The following table gives the band gaps for 9 crystals that contain oxygen. The values are results of LAK calculations run in VASP 6.6.1. The geometries were not optimized with the present method. They had been relaxed with r2SCAN in advance. Unlike the other columns, the mean atomic mass is derived from the formula alone and not from the calculations.

```
crystal	mean atomic mass (u)	band gap (eV)
TaSnPb2O6 (P4/mmm)	81.01	0.00
Ba2HfNbO6 (Fm-3m)	64.21	0.00
HfTaGeO6 (Imm2)	58.67	0.00
ZrHfSn2O8 (P422)	52.93	3.90
Sc2TaNbO8 (C2)	40.98	3.89
TaNbV2O10 (Pm)	38.27	1.98
NaCoO2 (R-3m)	28.48	2.18
TiO2 (P3_221)	26.62	4.04
SiO2 (P6_422)	20.03	6.01
```

Ordering the crystals by band gap shows that the mean atomic mass mostly runs the other way. Those with a larger band gap usually have a lower mean atomic mass. The trend does not hold for all pairs. The band gap of ZrHfSn2O8 is larger than that of TaNbV2O10 (3.90 eV against 1.98 eV), but its mean atomic mass is higher (52.93 u against 38.27 u).